We calculated the distance to the site's neighbours and change in volume per atom of 7 silver-doped crystals. The method was SevenNet-0, and the program was SevenNet 0.13.0.

```
crystal  crystal structure                      defect  mean distance to neighbours (Å)  change in volume (%)
SnSiO4                Cmmm  Ag-doped, cell of 24 atoms                            2.144                 6.069
LiNbO3                 R3c  Ag-doped, cell of 40 atoms                            2.474                 2.544
ZnO               P4_2/mnm  Ag-doped, cell of 32 atoms                            2.253                 1.873
TiAlCu2            Heusler  Ag-doped, cell of 32 atoms                            2.701                 1.464
MnN2O6                Pa-3  Ag-doped, cell of 36 atoms                            2.409                 1.373
TiNbInC              P-6m2  Ag-doped, cell of 32 atoms                            3.110                -0.277
In                     bcc  Ag-doped, cell of 32 atoms                            3.045                -1.256
```

The distance to the site's neighbours ranges from 2.144 Å for Ag-doped SnSiO4 to 3.110 Å for Ag-doped TiNbInC. The table shows a trend. When the change in volume per atom is larger, the distance to the site's neighbours is mostly smaller. Among the departures from this tendency is Ag-doped LiNbO3. Its change in volume per atom of 2.544 % exceeds the 1.873 % of Ag-doped ZnO, whereas its distance to the site's neighbours (2.474 Å) is larger than the 2.253 Å found for Ag-doped ZnO. Group the crystals that contain oxygen. There are 4 of them, with a mean distance to the site's neighbours of 2.320 Å. The others average 2.952 Å.